Worked example: distance to the site's neighbours and change in volume per atom of point defects in crystals that contain titanium

For this exercise we calculated the distance to the site's neighbours and change in volume per atom of 12 point defects in crystals that contain titanium with PET-MAD-S 1.6, using UPET, and collected the results in the table.

<table>
<tr><th>crystal</th><th>crystal structure</th><th>defect</th><th>mean distance to neighbours (Å)</th><th>change in volume (%)</th></tr>
<tr><td>HfTiVN3</td><td>P-3m1</td><td>16.7% Zr</td><td>2.22</td><td>1.695</td></tr>
<tr><td>ZrTiC2</td><td>R-3m</td><td>Hf-doped, cell of 28 atoms</td><td>2.30</td><td>-0.418</td></tr>
<tr><td>Ti3IrSi4</td><td>Pm</td><td>25% Ge</td><td>2.61</td><td>2.478</td></tr>
<tr><td>TiTaSi4</td><td>Amm2</td><td>5% Ge</td><td>2.61</td><td>0.621</td></tr>
<tr><td>HfTi3Si4</td><td>Pm</td><td>6.25% Al</td><td>2.65</td><td>0.715</td></tr>
<tr><td>HfTiSi4</td><td>Amm2</td><td>5% Ga</td><td>2.67</td><td>0.454</td></tr>
<tr><td>TiInNi2</td><td>Heusler</td><td>25% Hf</td><td>2.70</td><td>2.220</td></tr>
<tr><td>Ti4Si7Ge</td><td>C2</td><td>14.3% Ga</td><td>2.71</td><td>2.354</td></tr>
<tr><td>Ti2Pd</td><td>I4/mmm</td><td>20% Pt</td><td>2.73</td><td>-0.106</td></tr>
<tr><td>Ti5Si3</td><td>P6_3/mcm</td><td>8.33% Ge</td><td>2.74</td><td>0.337</td></tr>
<tr><td>Ti4Si3Ge</td><td>Fmmm</td><td>8.33% Al</td><td>2.78</td><td>0.406</td></tr>
<tr><td>ZrTiSi4</td><td>F222</td><td>25% As</td><td>2.93</td><td>2.862</td></tr>
</table>

In this table the distance to the site's neighbours and the change in volume per atom show no clear relation to each other.